### Films that contain oxygen compared by electron affinity, ionisation energy and band gap

The table below lists the calculated electron affinity, ionisation energy and band gap of 7 films that contain oxygen. All values were obtained with revPBE in VASP. Before these calculations, the structures were relaxed with a different method, PBEsol.

| crystal | crystal structure | film | electron affinity (eV) | ionisation energy (eV) | band gap (eV) |
|---|---|---|---|---|---|
| CaLi2SiO4(100) | I-42m | 12.6 Å | 2.65 | 6.73 | 4.08 |
| LaTaO4(001) | P2_1/c | 11.5 Å | 1.57 | 5.50 | 3.93 |
| YAlO3(100) | Pnma | 8.0 Å | 2.55 | 6.12 | 3.57 |
| HfSnO4(010) | P2_1/m | 6.9 Å | 3.76 | 6.64 | 2.87 |
| TiO2(001) | rutile | 5.9 Å | 3.93 | 6.67 | 2.75 |
| GaInO3(0001) | R-3 | 18.8 Å | 4.19 | 6.00 | 1.81 |
| HfSiO4(010) | Cmmm | 9.8 Å | 5.54 | 6.65 | 1.11 |

Of all the entries, CaLi2SiO4(100) shows the largest band gap and HfSiO4(010) the smallest: 4.08 eV against 1.11 eV. Where the band gap is larger, the electron affinity is generally smaller. One departure from the rule concerns CaLi2SiO4(100) and LaTaO4(001). Although CaLi2SiO4(100) has the larger band gap (4.08 eV, compared with 3.93 eV), its electron affinity of 2.65 eV is larger than the 1.57 eV of LaTaO4(001).